### Results for crystals of space group R3m that contain silicon: density of states near the Fermi level and formation energy

The table lists the density of states near the Fermi level and formation energy of 7 crystals of space group R3m that contain silicon, calculated with PBE in SIESTA. No calculation is required for the mean atomic mass, which is fixed by the formula.

```
crystal      DOS within 0.2 eV of the Fermi level (states/eV per atom)  formation energy (eV/atom)  mean atomic mass (u)
Si3Ge2Sn5                                                         0.10                       0.119                    82
ZnSiSb2                                                           0.23                       0.152                    84
ZnSiBi2                                                           0.27                       0.314                   128
TaSiC2                                                            0.38                       0.054                    58
ZnSiP2                                                            0.12                      -0.170                    39
ZnSiAs2                                                           0.15                      -0.053                    61
HfTi2Ta2Si5                                                       0.56                      -0.322                    78
```

At the upper end of the range of density of states near the Fermi level lies HfTi2Ta2Si5 with 0.56 states/eV per atom. At the lower end lies Si3Ge2Sn5 with 0.10 states/eV per atom. When the crystals are ordered by density of states near the Fermi level, the values of the formation energy show no clear trend. A mean density of states near the Fermi level of 0.19 states/eV per atom is obtained for the 4 crystals that contain zinc, compared with 0.35 states/eV per atom for the others. A steady rise of the density of states near the Fermi level is found along the series ZnSiP2 0.12 states/eV per atom, ZnSiAs2 0.15 states/eV per atom, ZnSiSb2 0.23 states/eV per atom, ZnSiBi2 0.27 states/eV per atom, in which a single element is replaced by the next one down its group.